### Calculated formation energy, density and volume per atom of crystals that contain antimony

The calculations used vdW-DF3-opt1 as implemented in Quantum ESPRESSO 7.5. They were carried out for 11 crystals that contain antimony. The table gives the resulting formation energy, density and volume per atom. The mean atomic mass was taken from the formula. The calculations do not affect it.

```
crystal	structure	mean atomic mass (u)	formation energy (eV/atom)	density (g/cm³)	volume per atom (Å³)
SbTeI	P3m1	125.42	-0.400	5.882	35.41
GeSb2S4	I-4m2	63.48	-0.290	4.618	22.83
BiSbTeSe2	Cm	123.26	-0.279	6.998	29.25
GeSb2Se4	I-4m2	90.29	-0.164	5.806	25.82
Ge2Sb2Te5	P-3m1	114.09	-0.094	6.375	29.72
AlIn6Sb7	R3	112.02	-0.087	5.467	34.02
GaIn6Sb7	R3	115.07	-0.077	5.627	33.96
AlB2SbP2	P3m1	38.72	-0.021	3.818	16.84
GeSb2Te4	I-4m2	118.08	0.003	6.269	31.27
GaB2SbP2	P3m1	45.84	0.031	4.579	16.62
InB2SbP2	P3m1	53.36	0.229	4.866	18.21
```

No crystal in the table exceeds the volume per atom of SbTeI, which is 35.41 Å³. None falls below that of GaB2SbP2, which is 16.62 Å³. The volume per atom and the mean atomic mass tend to rise together. This holds for most, though not necessarily all, entries.

AlIn6Sb7 does not fit this pattern when set beside BiSbTeSe2. Its volume per atom is larger, 34.02 Å³ against 29.25 Å³. Its mean atomic mass is lower, 112.02 u against 123.26 u. The volume per atom does not follow one direction in the series AlB2SbP2 16.84 Å³, GaB2SbP2 16.62 Å³, InB2SbP2 18.21 Å³. Only one element is replaced, each time by the next one down its group. The mean volume per atom is 17.22 Å³ for the 3 crystals that contain boron. For the rest it is 30.29 Å³.

Calculations of this kind leave open whether each crystal can be made. Some of the crystals exist only on paper.